Computed minimum direct gaps for a set of crystals of space group P3m1

For 11 crystals of space group P3m1, the minimum direct gaps were calculated with RPBE+D3. The program used was GPAW. The table below shows the results. The structures used here are not relaxed with the same method. They were relaxed earlier with PBE+D3(BJ). Unlike the other columns, the mean atomic mass is fixed by the formula and needs no calculation.

| crystal | minimum direct gap (eV) | mean atomic mass (u) |
|---|---|---|
| CdTe | 1.36 | 120 |
| Ga2In2TeSe3 | 0.35 | 92 |
| In8Se5S3 | 0.56 | 88 |
| In2SeS | 0.62 | 85 |
| Ga3InSe4 | 0.75 | 80 |
| Ga4In4Se5S3 | 0.69 | 77 |
| SnSeS | 1.02 | 77 |
| Ga8Se5S3 | 1.16 | 66 |
| Ga3InS4 | 1.41 | 57 |
| Ga8SeS7 | 1.66 | 54 |
| Al8Se5S3 | 2.43 | 44 |

In general, the minimum direct gap is smaller where the mean atomic mass is higher, although there are exceptions. Compare CdTe and Ga4In4Se5S3. CdTe has the higher mean atomic mass, 120 u against 77 u. Its minimum direct gap, however, is larger: 1.36 eV against 0.69 eV.